Density of states near the Fermi level, mean nearest-neighbour distance and surface energy for films that contain aluminium: calculated values

Below, the density of states near the Fermi level, mean nearest-neighbour distance and surface energy are listed for 17 films that contain aluminium. These values were obtained from calculations with PBEsol in VASP.

```
crystal          crystal structure    film  DOS within 0.2 eV of the Fermi level (states/eV per atom)  mean nearest-neighbour distance (Å)  surface energy (J/m²)
AlCo2Ni(100)                I4/mmm   7.0 Å                                                      1.297                                 2.41                    2.6
Al4CoPtRu2(110)             P4/mmm  10.5 Å                                                      0.621                                 2.50                    2.2
AlNi(100)                     C2/m  16.0 Å                                                      0.571                                 2.42                    2.1
Al2CoNi(100)                  P2_1   4.6 Å                                                      0.834                                 2.34                    2.1
AlCoNi(11-20)                 P3m1   6.5 Å                                                      1.107                                 2.37                    2.0
Al2GaCo2(11-20)               P3m1   6.0 Å                                                      0.946                                 2.38                    1.9
TiAl(101)                   P4/mmm   6.9 Å                                                      1.274                                 2.74                    1.9
ZrHfAl6(100)                  I4mm   9.9 Å                                                      0.422                                 2.81                    1.9
Al3Ni2(0001)                 P-3m1   4.9 Å                                                      0.341                                 2.42                    1.8
Al2Ni(001)                    Immm   4.0 Å                                                      0.755                                 2.58                    1.7
Al2NiPt(110)                P4/mmm  10.5 Å                                                      0.408                                 2.49                    1.5
Al3Ni(010)                    C2/m   5.6 Å                                                      0.586                                 2.52                    1.4
YAl3(0001)                P6_3/mmc   4.6 Å                                                      0.389                                 2.75                    1.3
AlPt(110)                CsCl type  10.8 Å                                                      0.363                                 2.59                    1.2
Al4Cu(001)                    Immm  21.1 Å                                                      0.388                                 2.70                    1.0
Al3CuAg(11-20)                P3m1   8.4 Å                                                      0.328                                 2.52                    1.0
MgAl(10-10)                   R-3m   7.0 Å                                                      0.469                                 2.84                    0.8
```

Of all crystals listed, AlCo2Ni(100) has the highest density of states near the Fermi level, at 1.297 states/eV per atom, and Al3CuAg(11-20) the lowest, at 0.328 states/eV per atom. The surface energy and the density of states near the Fermi level broadly rise together: the crystals with a higher surface energy mostly have a higher density of states near the Fermi level. An exception is seen with Al3Ni2(0001) and MgAl(10-10): Al3Ni2(0001) has the higher surface energy (1.8 J/m² against 0.8 J/m²), yet its density of states near the Fermi level (0.341 states/eV per atom) is lower than that of MgAl(10-10) (0.469 states/eV per atom). Averaged over the 5 crystals that contain cobalt, the density of states near the Fermi level comes to 0.961 states/eV per atom. The other crystals give a mean of 0.524 states/eV per atom.